Here are 10 crystals that contain titanium with their formation energy, density and shear modulus. These values come from MACE-MPA-0 calculations run in MACE.

| crystal | structure | formation energy (eV/atom) | density (g/cm³) | shear modulus (GPa) |
|---|---|---|---|---|
| TiAlN2 | P3m1 | -1.3962 | 3.79 | 70.2 |
| Ti2NiSi6 | Immm | -0.2857 | 3.89 | 66.7 |
| Zr2TiVSi8 | P2 | -0.4739 | 4.70 | 88.5 |
| Ti3CoSi4 | Pm | -0.5850 | 4.71 | 71.5 |
| Ti4NbN5 | I4/mmm | -1.6136 | 5.98 | 146.3 |
| TiNb2CN2 | P-3m1 | -1.1038 | 7.15 | 136.4 |
| HfTiSi2Ge2 | F222 | -0.4263 | 7.38 | 90.4 |
| TiAl2Co2W | P-4m2 | -0.2472 | 8.32 | 91.3 |
| Hf2Ti2CN | I-4m2 | -0.9515 | 9.19 | 92.0 |
| Ti2VW3N6 | Imm2 | -0.8233 | 11.28 | 159.4 |

In this set, Ti2VW3N6 has the highest density, 11.28 g/cm³, and TiAlN2 the lowest, 3.79 g/cm³. As a rough rule, crystals with a higher shear modulus here also tend to have a higher density, though not in every case. For Ti4NbN5 and TiAl2Co2W, the shear modulus is 146.3 GPa and 91.3 GPa, and the density is 5.98 g/cm³ and 8.32 g/cm³. Here the crystal with the higher shear modulus has the lower density, against the tendency. The mean density is 5.17 g/cm³ for the 4 crystals that contain silicon and 7.62 g/cm³ for all the others.